For 8 crystals that contain nitrogen, we calculated the band gaps with revPBE+D3, using GPAW. The results are collected in the table below. The crystal structures had been relaxed with PBE before these calculations. The mean atomic mass in the table is not a result of the calculations but follows directly from the formula.

```
crystal      structure  mean atomic mass (u)  band gap (eV)
Ga4AsN3           Pmm2                  49.5           0.00
AlInSbN            R3m                  69.4           0.00
AlGaAsN           Pmm2                  46.4           0.00
InBSbN             R3m                  65.3           0.00
SiGe5N8           R-3m                  35.9           2.16
Si3Ge3N8          R-3m                  29.6           2.59
Si3N4            Fd-3m                  20.0           3.37
Al2Ga3In3N8       P3m1                  45.0           0.49
```

The mean atomic mass and the band gap broadly move in opposite directions: a higher mean atomic mass usually goes with a smaller band gap.

Band gaps calculated with revPBE+D3 are usually smaller than measured ones.